# Table of formation energy and elastic constant C44 for crystals of space group R3m

VASP was used with PBE to calculate formation energy and elastic constant C44. The calculations cover 12 crystals of space group R3m. The table below gives the results. Not all of these crystals are known to be makeable. Some exist only on paper, and calculations of this kind do not settle the question.

| crystal | formation energy (eV/atom) | C44 (GPa) |
|---|---|---|
| AlGaIn2Sb4 | -0.126 | 20.50 |
| AlIn3Sb3As | -0.151 | 18.75 |
| Zn2BeHg2Te5 | -0.264 | 15.90 |
| Ga5As4P | -0.355 | 37.81 |
| Ga5As2P3 | -0.383 | 41.38 |
| SnPbTeS | -0.389 | 3.26 |
| Zn2Cd2Te3Se | -0.488 | 15.24 |
| Cd5Se4S | -0.620 | 12.99 |
| KNbS3 | -0.976 | 2.32 |
| MgCdS2 | -1.022 | 15.96 |
| NaScPBr | -1.275 | 13.53 |
| Zn3Ga2O6 | -1.586 | 45.42 |

The formation energy ranges from -1.586 eV/atom for Zn3Ga2O6 to -0.126 eV/atom for AlGaIn2Sb4. No clear tendency links the formation energy to the elastic constant C44 in these data. Ga5As2P3 and SnPbTeS stand close together in formation energy, at -0.383 eV/atom and -0.389 eV/atom. In elastic constant C44 they are clearly apart, at 41.38 GPa and 3.26 GPa. The mean formation energy is -0.296 eV/atom for the 3 crystals that contain arsenic and -0.750 eV/atom for all others.